### Crystals with the antifluorite structure: minimum direct gaps

For 11 crystals with the antifluorite structure, the minimum direct gaps were calculated with HSE06@PBE, using GPAW, and the results are collected in the following table. Prior to these calculations, all structures were relaxed with PBE. The column of mean atomic mass is obtained from the formula of each crystal rather than from the calculations.

```
crystal  minimum direct gap (eV)  mean atomic mass (u)
Li2Te                      3.902                    47
Li2S                       5.255                    15
Na2Te                      2.741                    58
Na2O                       3.366                    21
Li2Se                      4.292                    31
Li2O                       6.888                    10
K2Te                       2.844                    69
Na2S                       3.391                    26
Mg2Ge                      1.524                    40
Rb2S                       3.248                    68
Na2Se                      2.854                    42
```

- At the extremes of the table are Li2O, whose minimum direct gap of 6.888 eV is the largest minimum direct gap listed, and Mg2Ge, whose minimum direct gap of 1.524 eV is the smallest minimum direct gap.
- A higher mean atomic mass is, for the most part, accompanied by a smaller minimum direct gap.
- Rb2S departs from this tendency. Its mean atomic mass is higher than that of Mg2Ge (68 u against 40 u), yet its minimum direct gap is larger (3.248 eV against 1.524 eV).
- A similar exception is presented by Li2Te and Na2O. Of the two, Li2Te has the higher mean atomic mass (47 u and 21 u, respectively), while its minimum direct gap of 3.902 eV is nonetheless larger than the value of 3.366 eV obtained for Na2O.
- Separating out the 4 crystals that contain lithium gives a mean minimum direct gap of 5.084 eV for this group and 2.853 eV for the others.